Ran 7 crystals that contain manganese in FLEUR with PBEsol. The table lists the resulting maximum atomic spin moments. Structures were relaxed beforehand with a different method, PBE. Mean atomic mass here is a formula value, not an output of the runs.

| crystal | mean atomic mass (u) | max. spin moment of an atom (μB) |
|---|---|---|
| NbMnP (Pnma) | 59.61 | 1.1 |
| Mn3Ge (P6_3/mmc) | 59.36 | 1.5 |
| Mn6GePb (P4/mmm) | 76.18 | 2.4 |
| MnFePt (Cm) | 101.95 | 2.5 |
| Mn3NiN (P-4m2) | 47.50 | 2.6 |
| Mn2P (P-62m) | 46.95 | 2.6 |
| MnTe2 (Pa-3) | 103.38 | 3.4 |

Checked maximum atomic spin moment against mean atomic mass. No clear relation in this set. For maximum atomic spin moment, MnTe2 is at the top with 3.4 μB and NbMnP at the bottom with 1.1 μB.